The table lists the volume per atom and minimum direct gap of 7 crystals of space group P4/nmm. All values were calculated with AM05 in SIESTA 5.4.2.

| crystal | volume per atom (Å³) | minimum direct gap (eV) |
|---|---|---|
| KMgBi | 33.684 | 0.46 |
| NaMgSb | 27.394 | 1.14 |
| KMgP | 24.988 | 1.83 |
| BaClF | 23.438 | 5.81 |
| LaClO | 19.137 | 4.16 |
| MgSnO2 | 13.967 | 2.14 |
| WO3 | 13.912 | 0.40 |

Sorting by volume per atom does not sort the minimum direct gap in any clear way. Group 1: the 4 crystals that contain magnesium, mean minimum direct gap 1.39 eV. Group 2: all others, mean minimum direct gap 3.46 eV.